Here we list mean nearest-neighbour distance and density for 7 crystals of space group P-31m. The calculations used PBEsol and were run in GPAW 26.7.0. Note on mean atomic mass: it is derived from the formula alone.

```
crystal      mean atomic mass (u)  mean nearest-neighbour distance (Å)  density (g/cm³)
Zr10AlSnPb6                127.84                                2.897            9.703
SrAs2O6                     37.05                                1.929            4.886
MgW2O6                      54.22                                1.988            8.107
Fe2N                        41.90                                1.894            7.646
Zr10AlGaSn6                 95.62                                2.843            7.646
Zr6C5N                      51.78                                2.310            6.870
CdAs2O6                     39.81                                1.903            5.915
```

The largest mean nearest-neighbour distance belongs to Zr10AlSnPb6 (2.897 Å). The smallest mean nearest-neighbour distance belongs to Fe2N (1.894 Å). Sorting by mean nearest-neighbour distance roughly sorts by mean atomic mass too. Crystals with a larger mean nearest-neighbour distance mostly have a higher mean atomic mass. SrAs2O6 is an exception. Its mean nearest-neighbour distance is larger than that of Fe2N (1.929 Å against 1.894 Å). Yet its mean atomic mass is lower: 37.05 u against 41.90 u.